Band gaps in a set of crystals of space group I4/m

For 9 crystals of space group I4/m, the band gaps were calculated with WC using GPAW 26.7.0, and the results are given below. Before these calculations, the structures were relaxed with a different method, PBEsol. The mean atomic mass is taken from the formula, so it is not an output of the calculations.

| crystal | mean atomic mass (u) | band gap (eV) |
|---|---|---|
| In2Te5 | 123.95 | 0.745 |
| Ga2Te5 | 111.06 | 0.765 |
| Ba2CaWO6 | 59.46 | 2.913 |
| Sr2HfSnO6 | 56.84 | 4.136 |
| Ca2HfPbO6 | 56.18 | 2.337 |
| Sr2TiSnO6 | 43.78 | 3.073 |
| Ca2TiPbO6 | 43.12 | 1.682 |
| Ca2TaGaO6 | 42.68 | 4.305 |
| Ca2TiSnO6 | 34.27 | 3.171 |

Crystals with a larger band gap mostly have a lower mean atomic mass. Sr2HfSnO6 and Ca2TiPbO6 break the pattern. The band gap is 4.136 eV for Sr2HfSnO6 and 1.682 eV for Ca2TiPbO6, yet the mean atomic mass of Sr2HfSnO6, 56.84 u, is higher than the 43.12 u of Ca2TiPbO6. Grouping the crystals shows that the 3 which contain tin reach a mean band gap of 3.460 eV, against 2.124 eV for the others. The largest band gap belongs to Ca2TaGaO6, at 4.305 eV, while In2Te5 has the smallest, at 0.745 eV.